The band gap and formation energy given here for 15 crystals of space group Cc were obtained by calculation, with PBE as the method and Quantum ESPRESSO as the code. While the other values are calculated, the mean atomic mass is simply obtained from the chemical formula.

| crystal | mean atomic mass (u) | band gap (eV) | formation energy (eV/atom) |
|---|---|---|---|
| ScAlO3 | 23.99 | 4.2 | −3.17 |
| SiGeN2O | 28.95 | 3.7 | −1.08 |
| ZrSi2N4 | 29.06 | 1.8 | −1.07 |
| YMg2NbO6 | 32.64 | 3.5 | −2.86 |
| Ge2SiN4 | 32.77 | 2.4 | −0.30 |
| YAlO3 | 32.78 | 3.8 | −3.19 |
| ZrTi3Si4 | 43.40 | 0.0 | −0.79 |
| Al3As2P | 43.63 | 1.5 | −0.54 |
| Al3SbP2 | 44.11 | 1.2 | −0.44 |
| TaSbO5 | 54.67 | 2.1 | −2.01 |
| Au2SiS3 | 86.37 | 1.5 | −0.32 |
| In3SbP2 | 88.03 | 0.0 | −0.17 |
| ZrHf3N2 | 109.12 | 0.0 | −1.23 |
| Au2PbS3 | 116.22 | 0.3 | −0.04 |
| InSbTe3 | 123.88 | 0.7 | −0.13 |

- In general, a larger band gap goes along with a lower mean atomic mass in these crystals, with some exceptions.
- One exception is Au2SiS3 compared with ZrTi3Si4. Although the band gap of Au2SiS3 is larger, at 1.5 eV against 0.0 eV, its mean atomic mass of 86.37 u is higher than the 43.40 u of ZrTi3Si4.
- Another case that does not follow the tendency involves YAlO3 and ZrSi2N4. The band gap of YAlO3 is larger (3.8 eV against 1.8 eV), but its mean atomic mass of 32.78 u is higher than that of ZrSi2N4, which is 29.06 u.
- Averaged over the 5 crystals that contain oxygen, the band gap is 3.5 eV. For the rest of the table the mean is 0.9 eV.